# Calculation of minimum direct gap, volume per atom and formation energy for crystals of space group P4/nmm

The table lists the minimum direct gap, volume per atom and formation energy of 8 crystals of space group P4/nmm, as calculated at the r2SCAN level with the unnamed plane-wave code.

```
crystal  minimum direct gap (eV)  volume per atom (Å³)  formation energy (eV/atom)
RbMgBi                     0.891                35.999                     −0.6193
TlAgTe                     1.266                29.731                     −0.2523
NaAgTe                     0.964                25.640                     −0.6576
LaMnBiO                    0.946                22.537                     −1.8954
BaCdPF                     1.454                22.504                     −2.0497
ThSeO                      1.231                19.220                     −3.2305
LaZnPO                     0.911                18.136                     −2.0885
ThAgPO                     0.481                17.447                     −2.0713
```

Of all entries, RbMgBi has the largest volume per atom and ThAgPO the smallest, with 35.999 Å³ and 17.447 Å³ respectively. Where the formation energy is higher, the volume per atom is mostly larger too. A departure from this tendency is seen for ThAgPO and ThSeO. Although the formation energy of ThAgPO (−2.0713 eV/atom) is higher than that of ThSeO (−3.2305 eV/atom), its volume per atom is smaller, at 17.447 Å³ against 19.220 Å³. A mean volume per atom of 19.335 Å³ is obtained for the 4 crystals that contain oxygen, compared with 28.469 Å³ for the rest.